Here we have 7 crystals that contain gallium, and the table gives their band gaps as we calculate them with PBEsol in the unnamed code. One column is not a calculated result: the mean atomic mass, which we read off the formula.

```json
[
  {"crystal": "Al3GaIn2As3P3", "structure": "Cm", "band gap (eV)": 1.271, "mean atomic mass (u)": 58},
  {"crystal": "GaIn2P3", "structure": "Imm2", "band gap (eV)": 0.807, "mean atomic mass (u)": 65},
  {"crystal": "Ga2InAsN2", "structure": "P3m1", "band gap (eV)": 0.000, "mean atomic mass (u)": 60},
  {"crystal": "Al5Ga3As4P4", "structure": "Cm", "band gap (eV)": 0.379, "mean atomic mass (u)": 48},
  {"crystal": "Ga2SbAs", "structure": "Pmm2", "band gap (eV)": 0.000, "mean atomic mass (u)": 84},
  {"crystal": "GaMo4S8", "structure": "F-43m", "band gap (eV)": 0.000, "mean atomic mass (u)": 55},
  {"crystal": "LuGaIn2O6", "structure": "P-6m2", "band gap (eV)": 1.477, "mean atomic mass (u)": 57}
]
```

Among these crystals, 4 contain indium. Their band gap averages 0.889 eV, compared with 0.126 eV for the others. If we plot mean atomic mass against band gap for these crystals, we get no clear pattern.

With PBEsol, we usually get band gaps smaller than the measured values.